The density of states near the Fermi level and defect formation energy of point defects in crystals that contain carbon

The table summarizes PBE results from VASP 6.6.1 for the density of states near the Fermi level and defect formation energy of 17 point defects in crystals that contain carbon.

| crystal | crystal structure | defect | DOS within 0.4 eV of the Fermi level (states/eV per atom) | defect formation energy (eV) |
|---|---|---|---|---|
| Y2C2IBr | – | Br-on-I antisite, sheet, cell of 24 atoms | 0.271 | -0.7 |
| Si2GeC | P3m1 | Si-on-C antisite (site 1 of 3), cell of 36 atoms | 0.174 | -0.6 |
| HfTi3CN3 | P4/mmm | Ti-on-Hf antisite, cell of 32 atoms | 0.390 | -0.1 |
| SiGe4C5 | Cm | Si-on-C antisite (site 1 of 5), cell of 30 atoms | 0.043 | 0.3 |
| TaSiSnC | Pmm2 | Ta vacancy, cell of 31 atoms | 0.509 | 0.7 |
| HfNbCN | R3m | C-on-N antisite, cell of 28 atoms | 0.314 | 1.2 |
| MoSi3C4 | P3m1 | C interstitial, cell of 33 atoms | 0.242 | 1.9 |
| Zr8CN7 | C2/m | Zr vacancy (site 4 of 4), cell of 31 atoms | 0.275 | 3.1 |
| TaC | P6_3mc | Ta vacancy (site 1 of 2), cell of 31 atoms | 0.388 | 4.0 |
| HfTa2Mo2C5 | C2/m | Ta vacancy, cell of 29 atoms | 0.369 | 4.4 |
| Hf2InC | P6_3/mmc | Hf vacancy, cell of 31 atoms | 0.421 | 5.1 |
| HfTaC2 | R-3m | Ta vacancy, cell of 31 atoms | 0.231 | 5.6 |
| V2Si3C5 | P3m1 | Si vacancy (site 2 of 3), cell of 39 atoms | 0.438 | 5.8 |
| HfTa3C4 | R-3m | Hf vacancy, cell of 31 atoms | 0.282 | 5.9 |
| Si4GeSn2C5 | Pm | Si vacancy (site 4 of 4), cell of 23 atoms | 0.223 | 6.0 |
| Sc3AlC | Pm-3m | Al-on-C antisite, cell of 40 atoms | 0.500 | 6.2 |
| Hf2Ta3C5 | R-3m | Hf vacancy, cell of 29 atoms | 0.292 | 7.4 |

Of all entries, the Hf vacancy in Hf2Ta3C5 shows the highest defect formation energy, 7.4 eV, and the Br-on-I antisite in Y2C2IBr the lowest, -0.7 eV. Knowing the density of states near the Fermi level of a crystal here tells us little about its defect formation energy. Compare the Ti-on-Hf antisite in HfTi3CN3 (density of states near the Fermi level 0.390 states/eV per atom, defect formation energy -0.1 eV) with the Ta vacancy in TaC (density of states near the Fermi level 0.388 states/eV per atom, defect formation energy 4.0 eV): nearly equal in density of states near the Fermi level, yet clearly apart in defect formation energy. Defect energies are given for neutral defects, with atoms exchanged with the pure elements.